Formation energy, shear modulus, volume per atom and density of crystals that contain silver: calculated values

Calculations were carried out with GPAW at the LDA level for 13 crystals that contain silver. The formation energy, shear modulus, volume per atom and density obtained are listed below.

| crystal | formation energy (eV/atom) | shear modulus (GPa) | volume per atom (Å³) | density (g/cm³) |
|---|---|---|---|---|
| LiIn2AgTe4 (I-4) | -0.3990 | 13.32 | 31.24 | 5.679 |
| Y3AgIr2 (P-3m1) | -0.6820 | 45.41 | 19.71 | 10.655 |
| ScAg (CsCl type) | -0.3334 | 35.27 | 18.60 | 6.824 |
| LiMg2Ag3 (P-3m1) | -0.2540 | 25.55 | 16.19 | 6.480 |
| Ba2AgAuBi2 (P-6m2) | -0.7562 | 26.31 | 30.81 | 8.959 |
| LiAgS (Cmcm) | -0.6614 | 9.99 | 17.27 | 4.707 |
| HfAg3C (Pm-3m) | 0.8725 | 26.08 | 15.32 | 11.143 |
| InAg3 (Cu3Au type) | -0.0602 | 29.56 | 17.04 | 10.681 |
| Ag3Sn (Cu3Au type) | -0.0192 | 28.16 | 17.50 | 10.491 |
| MgAgSn (half-Heusler) | -0.2296 | 26.75 | 21.46 | 6.471 |
| ZrZnAg2 (Heusler) | -0.1469 | 27.00 | 16.61 | 9.306 |
| Li2InAg (F-43m) | -0.3569 | 23.48 | 16.25 | 6.043 |
| NbAg3S4 (P-43m) | -0.5214 | 16.02 | 24.81 | 4.558 |

Of all entries, Y3AgIr2 has the highest shear modulus and LiAgS the lowest, with 45.41 GPa and 9.99 GPa respectively. Crystals with a higher shear modulus tend to have a higher density as well. ScAg goes against this: its shear modulus is higher than that of HfAg3C (35.27 GPa against 26.08 GPa), yet its density is lower (6.824 g/cm³ against 11.143 g/cm³).